Calculated band gap and electron affinity for films with (100) faces

Each of the 14 films with (100) faces in the table was calculated with HSE06 in VASP, and the columns give the band gap and electron affinity that came out. The crystal structures were relaxed beforehand with r2SCAN, a different method from the one used for these values.

```
crystal         crystal structure    film  band gap (eV)  electron affinity (eV)
BaCdPF(100)                P4/nmm   8.7 Å           1.78                    2.25
Sc2O3(100)                   C2/m  11.3 Å           5.48                    2.02
TiO2(100)                  rutile   9.2 Å           3.97                    4.72
In3As2P(100)                I-4m2   6.4 Å           1.08                    4.29
TlS(100)                   I4/mcm   3.8 Å           1.91                    4.09
SrCaTi2O6(100)              I-42m   5.4 Å           4.76                    1.80
ScIn2N3(100)               Cmc2_1  16.0 Å           2.21                    3.90
SnPbTeSe(100)              P4/nmm   6.6 Å           0.69                    3.80
NaCuSe(100)                P4/nmm  10.1 Å           1.11                    3.08
AlGa4Sb5(100)                Imm2   4.3 Å           1.67                    3.67
SrCaSb(100)                I4/mmm   4.8 Å           0.52                    2.00
InCd2CuS4(100)              I-42m  11.3 Å           1.90                    3.75
Al2Ga3Sb5(100)               Imm2   8.7 Å           1.32                    3.77
PbHBrO(100)                  Pnma  10.9 Å           3.82                    3.40
```

Taken side by side, the band gap and the electron affinity of these crystals scatter without a clear pattern. Among these crystals, SrCaTi2O6(100) has the smallest electron affinity, 1.80 eV, while TiO2(100) has the largest electron affinity, 4.72 eV. The 3 crystals that contain indium have a mean electron affinity of 3.98 eV, the others one of 3.15 eV.